For 7 crystals of space group Pnma, the band gap, volume per atom and density were calculated with PBE in VASP. The values are given below. The band gaps obtained with PBE are usually underestimated relative to measurement. The volumes from PBE usually exceed measured values slightly, which makes the densities slightly too low.

```
crystal  band gap (eV)  volume per atom (Å³)  density (g/cm³)
MgSiO3             5.4                   8.4              4.0
PdWSi              0.0                  14.8             11.9
VAs                0.0                  15.3              6.8
TaAsO5             3.1                  16.3              4.9
CuAgS              0.6                  18.6              6.1
HfPbS3             1.5                  24.8              6.4
P2Te3              0.3                  28.6              5.2
```

The highest density in the table is found for PdWSi (11.9 g/cm³), the lowest for MgSiO3 (4.0 g/cm³). Where the density is higher, the band gap is mostly smaller. HfPbS3 and P2Te3 run against this. HfPbS3 has the higher density (6.4 g/cm³ against 5.2 g/cm³), but its band gap, 1.5 eV, is larger than the 0.3 eV of P2Te3.